Here are the density of states near the Fermi level and change in volume per atom of 9 tellurium-doped crystals. None of these values is taken from experiment: each comes from my own PBEsol calculation in the unnamed plane-wave code.

| crystal | crystal structure | defect | DOS within 0.4 eV of the Fermi level (states/eV per atom) | change in volume (%) |
|---|---|---|---|---|
| GaInSb2 | Cm | Te-doped, +2% biaxial strain in the (11-20) plane, cell of 36 atoms | 0.11 | 0.4 |
| CaCuO2 | P4/mmm | Te-doped, cell of 32 atoms | 0.14 | 3.8 |
| In8As5N3 | I-4m2 | Te-doped, cell of 32 atoms | 0.14 | 1.7 |
| Ge | diamond | Te-doped, cell of 32 atoms | 0.23 | 3.0 |
| Cr5P4I4 | P3m1 | Te-doped, cell of 26 atoms | 0.38 | -1.0 |
| Pd3P | Pnma | Te-doped, cell of 32 atoms | 0.39 | 2.8 |
| Cu3SbSe4 | Pmn2_1 | Te-doped, cell of 32 atoms | 0.44 | 1.4 |
| Ti3Se4 | P6_3/m | Te-doped, cell of 28 atoms | 0.56 | 1.1 |
| TiSe | NiAs type | Te-doped, cell of 36 atoms | 0.62 | 1.4 |

Among these crystals, the density of states near the Fermi level of Te-doped TiSe is highest, at 0.62 states/eV per atom, while that of Te-doped GaInSb2 is lowest, at 0.11 states/eV per atom. Sorting the crystals by change in volume per atom does not bring their density of states near the Fermi level into any recognisable order. The mean density of states near the Fermi level is 0.54 states/eV per atom among the 3 crystals that contain selenium and 0.23 states/eV per atom among the others.